VASP 6.6.1 was used to compute the lattice parameter c and minimum direct gap of 7 crystals of space group Imm2 that contain nitrogen with PBE+D3(BJ). The table collects the results. The mean atomic mass is simply worked out from the chemical formula, not from the calculations.

```
crystal    c (Å)  mean atomic mass (u)  minimum direct gap (eV)
InB7N8     4.730                 18.91                      0.3
Ga4PN3     6.117                 43.99                      0.3
B4AsN3     4.830                 20.02                      0.5
InB3As2N2  5.574                 40.64                      1.0
Ga3AlN4    5.524                 36.52                      1.3
Al3B5N8    4.601                 15.44                      1.6
GaB3P2N2   5.091                 24.01                      1.7
```

At the top for lattice parameter c stands Ga4PN3, with 6.117 Å. At the bottom stands Al3B5N8, with 4.601 Å. There is a perfect match here. The ranking by mean atomic mass is the ranking by lattice parameter c. 3 crystals in the table contain gallium. Their mean lattice parameter c is 5.577 Å. For the rest, it is 4.934 Å.